For 12 crystals that contain antimony, we calculated the minimum direct gaps with HSE03, using VASP 6.6.1, and gathered the results in the table. Before these calculations, the structures had been relaxed with r2SCAN. The mean atomic mass is not a calculated result. It follows directly from each crystal's formula.

```
crystal                    minimum direct gap (eV)  mean atomic mass (u)
BSb (zinc blende)                             3.29                  66.3
NaSbO3 (cubic perovskite)                     2.16                  38.5
B2SbAs (P-4m2)                                1.32                  54.6
Al3SbAs2 (P3m1)                               1.30                  58.8
AgSbO3 (R-3c)                                 0.74                  55.5
Mg6Sb3As (R-3m)                               0.66                  58.6
GaIn2SbP2 (P3m1)                              0.59                  80.5
ZnSnSb2 (I-42d)                               0.35                 106.9
AlGa2InSb4 (Cm)                               0.33                  96.0
In5Sb3P2 (Imm2)                               0.22                 100.1
In2SbP (P-4m2)                                0.21                  95.6
GaInSb2 (P-4m2)                               0.19                 107.0
```

The minimum direct gap generally moves against the mean atomic mass. Crystals with a higher mean atomic mass mostly show a smaller minimum direct gap, even if not all of them do. Compare BSb with AgSbO3. BSb has a higher mean atomic mass, 66.3 u against 55.5 u, and still its minimum direct gap, at 3.29 eV, is larger than that of AgSbO3, at 0.74 eV. BSb has the largest minimum direct gap in the table, at 3.29 eV, and GaInSb2 the smallest, at 0.19 eV.